Using VASP 6.6.1 with AM05, the maximum atomic spin moment and band gap were calculated for 7 crystals that contain rhenium. The table below shows what came out. The crystal structures used here were relaxed beforehand with a different method, PBE. We should keep in mind that the mean atomic mass is not a calculated result. It is simply read off from the formula. Band gaps calculated with AM05 are usually smaller than measured ones.

```
crystal    structure  max. spin moment of an atom (μB)  band gap (eV)  mean atomic mass (u)
FeReAs         P-62m                             0.302           0.00                 105.7
K2ReI3Cl3       Fmm2                             2.316           0.55                  83.5
K2ReICl5        I4mm                             2.318           0.77                  63.2
TaReSb2O8        I-4                             0.000           0.00                  61.6
K2ReCl6        Fm-3m                             2.317           0.82                  53.0
K2ReI4Cl2     I4/mmm                             2.315           0.40                  93.7
K2ReI6         Fm-3m                             2.302           0.62                 114.0
```

Comparing any two crystals in the table, the one with the larger maximum atomic spin moment will usually have the larger band gap too. This is a general pattern rather than a rule without exceptions. K2ReI3Cl3 does not follow this pattern. Its maximum atomic spin moment of 2.316 μB is larger than the 2.302 μB of K2ReI6, yet its band gap, 0.55 eV, is smaller than that of K2ReI6 (0.62 eV). K2ReICl5 and K2ReI4Cl2 have nearly the same maximum atomic spin moment, 2.318 μB and 2.315 μB, but their band gap differs clearly: 0.77 eV against 0.40 eV.